**Formation energy, density and mean nearest-neighbour distance for a set of crystals of space group C2**

For 20 crystals of space group C2, the table gives formation energy, density and mean nearest-neighbour distance as calculated with SevenNet-l3i5 in SevenNet. Unlike the other columns, the mean atomic mass comes from the formula alone.

```
crystal        formation energy (eV/atom)  density (g/cm³)  mean nearest-neighbour distance (Å)  mean atomic mass (u)
Zr2HfTiS6O2                         -1.65              3.9                                 2.22                 52.76
Zn2CuO3                             -1.04              5.5                                 1.98                 40.38
MgZn3Ge4O12                         -1.70              4.7                                 1.82                 35.15
TiC2O6                              -1.60              3.0                                 1.43                 18.65
Sc2GaInSi4O14                       -2.70              3.9                                 1.72                 27.76
TaNb5Al4Mo6                         -0.24              8.4                                 2.62                 83.07
AlAgTeS                             -0.53              4.7                                 2.48                 73.63
MgZn2O3                             -1.83              4.6                                 1.99                 33.84
TiSi2O6                             -2.86              2.4                                 1.65                 22.23
AlGaAg2As2I2                        -0.22              5.0                                 2.53                 89.51
TiGe2O6                             -2.09              3.3                                 1.76                 32.12
KLiTaNbO6                           -2.53              4.8                                 2.06                 41.59
ZrSi2O6                             -2.90              2.7                                 1.67                 27.04
AlGa2In3P6                          -0.36              4.1                                 2.44                 58.06
Ga2CuAgTe2S2                        -0.37              5.2                                 2.45                 78.77
CdAu3P6                             -0.12              7.3                                 2.30                 88.92
Ti2GeO6                             -2.55              2.6                                 1.78                 29.37
Zr3Hf3O2                            -1.37              9.7                                 2.25                105.14
ZrSi5Ge6                             0.13              4.0                                 2.43                 55.62
YInSi2O7                            -2.73              4.4                                 1.75                 33.81
```

The highest density in the table belongs to Zr3Hf3O2, 9.7 g/cm³, the lowest to TiSi2O6, 2.4 g/cm³. As a rule, where the density is higher, the mean atomic mass is higher too.

One exception is Zn2CuO3. Its density is higher than that of AlAgTeS, 5.5 g/cm³ against 4.7 g/cm³, but its mean atomic mass is lower, 40.38 u against 73.63 u. Density equals mean atomic mass divided by volume per atom. The atoms of AlAgTeS are heavier than those of Zn2CuO3, but the volume per atom is larger still (26.071 Å³ against 12.197 Å³), so AlAgTeS is less dense. The tendency also fails for MgZn3Ge4O12 and ZrSi5Ge6: with 4.7 g/cm³ against 4.0 g/cm³, MgZn3Ge4O12 has a higher density, while its mean atomic mass of 35.15 u is lower than ZrSi5Ge6's 55.62 u. Volume per atom explains the result: 22.866 Å³ for ZrSi5Ge6 and 12.311 Å³ for MgZn3Ge4O12. Since density is mean atomic mass over this volume, ZrSi5Ge6 is less dense despite its heavier atoms. Not all of these crystals need be makeable, and calculations of this kind cannot tell. Some exist only on paper.